# Calculated elastic constant C11, Young's modulus and Poisson's ratio for crystals that contain iron

The table below lists the elastic constant C11, Young's modulus and Poisson's ratio of 14 crystals that contain iron, all calculated with MEAM in LAMMPS 22 Jul 2025.

```
crystal,structure,C11 (GPa),Young's modulus (GPa),Poisson's ratio
Fe7Ni2,P-31m,268.4,139,0.367
Fe2CoNi,P4/mmm,211.6,157,0.367
Fe4CoNi3,P4mm,318.2,160,0.353
Fe2Ni,I4/mmm,271.9,164,0.343
Fe4Ni,I4/mmm,205.1,177,0.327
Mn2Fe3Co3,R-3m,331.9,180,0.346
FeNi2,I4/mmm,347.1,186,0.326
FeCoNi,I4mm,345.7,188,0.338
MnFe2,CdI2 type,259.5,197,0.277
Mn3Fe5,Im-3m,221.2,201,0.290
FeCo2Ni,P3m1,314.3,214,0.321
MnFe2Ni9,P4/mmm,266.8,223,0.296
MnFe3Ni12,P4/mmm,271.8,228,0.292
FeCo4Ni3,P3m1,326.5,230,0.315
```

Crystals with a higher Poisson's ratio tend to have a lower Young's modulus, although the trend is not without exceptions. A case that does not fit is the comparison of FeCo4Ni3 (Poisson's ratio 0.315, Young's modulus 230 GPa) with MnFe2 (Poisson's ratio 0.277, Young's modulus 197 GPa), where the higher Poisson's ratio is accompanied by a higher Young's modulus.

For the 5 entries that contain manganese, the Young's modulus averages 206 GPa. The corresponding mean for the other entries is 179 GPa. The Young's modulus is highest for FeCo4Ni3 and lowest for Fe7Ni2, with values of 230 GPa and 139 GPa respectively.